## Gap between filled and empty levels, outward shift of the neighbours and maximum shift of a host atom of point defects in crystals that contain selenium

This entry holds the gap between filled and empty levels, outward shift of the neighbours and maximum shift of a host atom of 8 point defects in crystals that contain selenium, as calculated with PBE+D3(BJ) in VASP 6.6.1.

```
crystal     crystal structure                                                                                                 defect  gap between filled and empty levels (eV)  mean outward shift of neighbours (Å)  max. shift of a host atom (Å)
SiSe2                    Ibam                                                                    Se-on-Si antisite, cell of 36 atoms                                       1.3                                 0.224                            0.4
Sc2TeSe2                  R3m                     Se vacancy (6-fold site), −1% biaxial strain in the (0001) plane, cell of 34 atoms                                       0.2                                 0.016                            0.1
W2Mo2TeSe7               P3m1                                                     Se-on-Mo antisite (next to 6 Se), cell of 36 atoms                                       0.0                                 0.153                            0.2
Sb2Te2Se                   P1                                                      Se-on-Sb antisite (site 1 of 4), cell of 30 atoms                                       0.0                                 0.063                            0.4
Ga2In2SeS3               P3m1                                                      Se-on-Ga antisite (site 2 of 2), cell of 32 atoms                                       0.0                                 0.241                            0.8
W3MoSe8                  Pmm2                                                              W vacancy (site 3 of 3), cell of 23 atoms                                       0.0                                -0.037                            0.1
Ga2SeS                 P6_3mc  Se-on-Ga antisite (next to 1 Ga and 3 Se), −1.5% biaxial strain in the (0001) plane, cell of 32 atoms                                       0.0                                 0.241                            1.2
AlPSe2S2                  P-4                                                                     Al-on-P antisite, cell of 24 atoms                                       0.0                                 0.164                            0.2
```

Taking the 3 crystals that contain sulfur separately, their mean outward shift of the neighbours comes to 0.215 Å, while the others average 0.084 Å. Broadly, a larger maximum shift of a host atom comes with a larger outward shift of the neighbours in this table, although the pattern is not strict. Compare the Se-on-Sb antisite in Sb2Te2Se and the Al-on-P antisite in AlPSe2S2: maximum shift of a host atom 0.4 Å and 0.2 Å, outward shift of the neighbours 0.063 Å and 0.164 Å. Here the crystal with the larger maximum shift of a host atom has the smaller outward shift of the neighbours, against the trend.